### Ionisation energy, electron affinity and minimum direct gap across films that contain aluminium

For 9 films that contain aluminium I calculated the ionisation energy, electron affinity and minimum direct gap with HSE06, using VASP, and collected the results in the table below. Before these calculations, the structures had been relaxed with a different method, PBEsol.

| crystal | crystal structure | film | ionisation energy (eV) | electron affinity (eV) | minimum direct gap (eV) |
|---|---|---|---|---|---|
| Al2O3(0001) | R-3c | 6.5 Å | 8.361 | 1.60 | 6.8 |
| AlInO3(10-10) | P6_3/mmc | 11.3 Å | 6.600 | 3.78 | 2.9 |
| AlP(11-20) | wurtzite | 5.8 Å | 6.269 | 4.26 | 2.3 |
| Al2GaAs3(100) | I-4m2 | 10.0 Å | 5.651 | 4.27 | 1.9 |
| Al2BiAs(11-20) | R3m | 8.5 Å | 4.992 | 3.81 | 1.6 |
| YSc2AlN4(010) | Cm | 7.9 Å | 3.760 | 2.44 | 1.6 |
| AlGaSbAs(11-20) | P3m1 | 6.3 Å | 5.461 | 4.36 | 1.5 |
| Al2B2SbAs3(010) | Cm | 9.3 Å | 5.262 | 4.16 | 1.3 |
| Al3InBi3As(010) | Cm | 11.1 Å | 4.732 | 3.96 | 1.1 |

The largest minimum direct gap in the table belongs to Al2O3(0001) (6.8 eV). The smallest belongs to Al3InBi3As(010) (1.1 eV). On the whole, ionisation energy and minimum direct gap rise together here. Where the ionisation energy is higher, the minimum direct gap is usually larger as well. Compare Al2B2SbAs3(010) with YSc2AlN4(010). Although Al2B2SbAs3(010) has the higher ionisation energy, 5.262 eV against 3.760 eV, its minimum direct gap of 1.3 eV is smaller than that of YSc2AlN4(010), 1.6 eV. If you take the 5 entries that contain arsenic, their minimum direct gap averages 1.5 eV. For the others the average is 3.4 eV.